### Crystals that contain tellurium and their calculated volume per atom, density and formation energy

The table below lists the volume per atom, density and formation energy of 15 crystals that contain tellurium, which we calculate with PBE in VASP 6.6.1. Unlike the other values, the mean atomic mass follows from the formula and requires no calculation.

| crystal | volume per atom (Å³) | density (g/cm³) | formation energy (eV/atom) | mean atomic mass (u) |
|---|---|---|---|---|
| Ni2TeO (P2_1/m) | 14.36 | 7.55 | −0.2218 | 65 |
| Ga2TeS (Pmn2_1) | 28.69 | 4.33 | −0.3940 | 75 |
| Sr3Zr2Te3S4 (I4mm) | 30.96 | 4.28 | −1.4167 | 80 |
| Zn2Cd2TeSe2S (Pmm2) | 27.04 | 5.17 | −0.5915 | 84 |
| Ag2P2Te5S (C2) | 29.10 | 5.41 | 0.0464 | 95 |
| Cd2Sn2TeSe3 (Pmmm) | 26.98 | 6.36 | −0.3909 | 103 |
| GaInAg2Te4 (Aem2) | 33.54 | 5.64 | −0.2569 | 114 |
| Sb4Te5Se (Cm) | 33.46 | 5.97 | −0.1436 | 120 |
| Ge2BiSb3Te8 (Pm) | 31.41 | 6.57 | 0.0016 | 124 |
| GeBi2Te3S (Imm2) | 33.25 | 6.46 | −0.0623 | 129 |
| IrTeSe (Cm) | 22.26 | 9.92 | −0.2860 | 133 |
| ZnCdHg3Te4Se (Cm) | 33.87 | 6.71 | −0.2935 | 137 |
| Bi3SbTe5Se (Cm) | 35.29 | 6.90 | −0.2264 | 147 |
| Hg3TeSe2 (Imm2) | 32.76 | 7.50 | −0.1848 | 148 |
| SnPb4Te4Se (R3m) | 33.81 | 7.55 | −0.4115 | 154 |

Bi3SbTe5Se has the largest volume per atom in the table, 35.29 Å³, and Ni2TeO has the smallest, 14.36 Å³. In most cases, a crystal with a higher mean atomic mass also has a larger volume per atom. Compared with Sr3Zr2Te3S4, IrTeSe has a higher mean atomic mass, 133 u against 80 u, but a volume per atom that is smaller, 22.26 Å³ against 30.96 Å³. The same happens for Hg3TeSe2 and GaInAg2Te4. Here Hg3TeSe2 has the higher mean atomic mass of the two, 148 u against 114 u for GaInAg2Te4, and yet its volume per atom is smaller, at 32.76 Å³ compared with 33.54 Å³.